Tabulated are calculated refractive index, band gap and static permittivity (PBEsol, VASP) for 9 crystals that contain tin.

| crystal | structure | long-wavelength refractive index | band gap (eV) | static relative permittivity |
|---|---|---|---|---|
| HfSnO4 | F-43m | 1.5 | 3.8 | 3.9 |
| GeSnO4 | Pnc2 | 2.2 | 1.3 | 15.7 |
| Li8GeSnO8 | Amm2 | 1.8 | 3.2 | 7.4 |
| HfSnO3 | R3m | 2.4 | 2.6 | 25.5 |
| GeSnO4 | Pmma | 2.0 | 1.3 | 13.8 |
| Sr2HfSnO6 | I4/m | 2.1 | 4.1 | 23.8 |
| Si2SnO6 | C2/c | 1.8 | 3.2 | 7.1 |
| SiGeSnCO8 | Imm2 | 1.9 | 2.0 | 9.5 |
| GeSnC2 | Cm | 3.0 | 1.9 | 12.4 |

A higher refractive index tends to go with a higher static permittivity. One departure: GeSnC2 exceeds Sr2HfSnO6 in refractive index (3.0 against 2.1), while its static permittivity of 12.4 is lower than the 23.8 of Sr2HfSnO6.